### Calculated values of maximum atomic spin moments for crystals that contain nickel

Using GPAW 26.7.0, we computed the maximum atomic spin moments of 10 crystals that contain nickel at the LDA level. The results are listed in the table. All calculations were performed on structures that had previously been relaxed with PBEsol. The column for the mean atomic mass contains values derived from the chemical formulae, not from the calculations.

```
crystal       structure  max. spin moment of an atom (μB)  mean atomic mass (u)
FeNiMo             P3m1                               2.0                    70
Fe2NiPd          P4/mmm                               2.7                    69
In2CoNi2           P3m1                               1.1                    81
VNiSi      half-Heusler                               0.7                    46
Ni2PdPt            C2/m                               0.8                   105
MnNi2Si         Heusler                               3.0                    50
YFeNi2Pt2          Amm2                               2.4                   109
CoNi               R-3m                               1.6                    59
MnFe3NiPd            Pm                               2.3                    65
MnFeNiPd           Pmmm                               2.8                    69
```

With a maximum atomic spin moment of 3.0 μB, MnNi2Si stands at the upper end of the range, while VNiSi, at 0.7 μB, marks the lower end. The maximum atomic spin moment and the mean atomic mass vary largely independently of one another in the present data. Separating the 3 crystals that contain manganese from the rest gives mean values of the maximum atomic spin moment of 2.7 μB and 1.6 μB, respectively.